## Calculated formation energy and mean nearest-neighbour distance for crystals that contain indium

Listed here are 14 crystals that contain indium together with their formation energy and mean nearest-neighbour distance. The values come from SCAN+rVV10 calculations run in VASP. Mean atomic masses are derived from the formulas and are not outputs of the calculations.

| crystal | structure | mean atomic mass (u) | formation energy (eV/atom) | mean nearest-neighbour distance (Å) |
|---|---|---|---|---|
| AlGa2InO6 | Cm | 37.72 | -2.2729 | 1.88 |
| GaInO3 | Cmc2_1 | 46.51 | -1.9341 | 1.91 |
| MgGaInO4 | R3m | 38.98 | -2.3322 | 1.98 |
| AlGaInP3 | P3m1 | 50.74 | -0.4706 | 2.38 |
| Ga4InSb4P | I-4 | 91.17 | -0.1645 | 2.53 |
| AlGaIn4As6 | P3m1 | 83.79 | -0.3211 | 2.54 |
| Al4InSb4P | I-4 | 74.08 | -0.2607 | 2.54 |
| GaInGe2Te6 | P312 | 109.54 | -0.1431 | 2.61 |
| In4SbAs2P | P-42m | 95.23 | -0.2336 | 2.62 |
| InAs | wurtzite | 94.87 | -0.2910 | 2.63 |
| In3AuSb2Te2 | P-4m2 | 130.02 | -0.1953 | 2.76 |
| In3AgSb2Te2 | P-4m2 | 118.88 | -0.2026 | 2.79 |
| In2TeSe | Fmmm | 109.05 | -0.3893 | 2.89 |
| InBiTe3 | R3m | 141.32 | -0.2138 | 3.00 |

Crystals with a higher formation energy tend to have a higher mean atomic mass as well. One exception is Ga4InSb4P. Its formation energy of -0.1645 eV/atom is higher than the -0.3893 eV/atom of In2TeSe, but its mean atomic mass, 91.17 u, is lower than that of In2TeSe, 109.05 u. GaInGe2Te6 and InBiTe3 also run against the tendency: GaInGe2Te6 has the higher formation energy (-0.1431 eV/atom against -0.2138 eV/atom), yet its mean atomic mass is lower (109.54 u against 141.32 u). Of all entries, MgGaInO4 shows the lowest formation energy, -2.3322 eV/atom, while GaInGe2Te6 shows the highest, -0.1431 eV/atom.